## Band gap, Young's modulus and bulk modulus for a set of crystals that contain magnesium

GPAW 26.7.0 calculations at the PBE level gave the band gap, Young's modulus and bulk modulus of 8 crystals that contain magnesium shown in the table.

```
crystal,structure,band gap (eV),Young's modulus (GPa),bulk modulus (GPa)
Mg4PCl5,P-62m,2.678,32.52,33.53
MgZn3O4,P-43m,1.283,114.02,124.45
MgCd2Te3,I-4m2,1.128,35.53,35.29
MgZn2CdTe4,Cm,1.106,44.28,37.87
MgTe,NiAs type,0.835,54.62,46.68
Mg3Bi2,P-3m1,0.000,36.52,36.91
LiMg2Hg,Heusler,0.000,67.34,43.04
Mg3Bi,Cu3Au type,0.000,36.07,40.09
```

No clear relation between the band gap and the bulk modulus can be seen in this table.